## Electron affinity and band gap, computed for sheets that contain boron

Listed are 6 sheets that contain boron. For each, electron affinity and band gap were calculated with PBE, using Quantum ESPRESSO 7.5.

```
crystal,electron affinity (eV),band gap (eV)
BAs,4.154,0.76
BTeCl,3.367,2.33
AlBN2,1.958,3.35
AlB3N4,1.526,4.06
BP,4.220,0.90
Al3BN4,2.391,2.96
```

Among the crystals listed, band gap is largest for AlB3N4 and smallest for BAs, with 4.06 eV and 0.76 eV respectively. Crystals with a larger band gap tend to have a smaller electron affinity. BP and BAs do not follow this tendency. The band gap of BP is larger (0.90 eV vs. 0.76 eV), yet its electron affinity is larger than that of BAs (4.220 eV vs. 4.154 eV).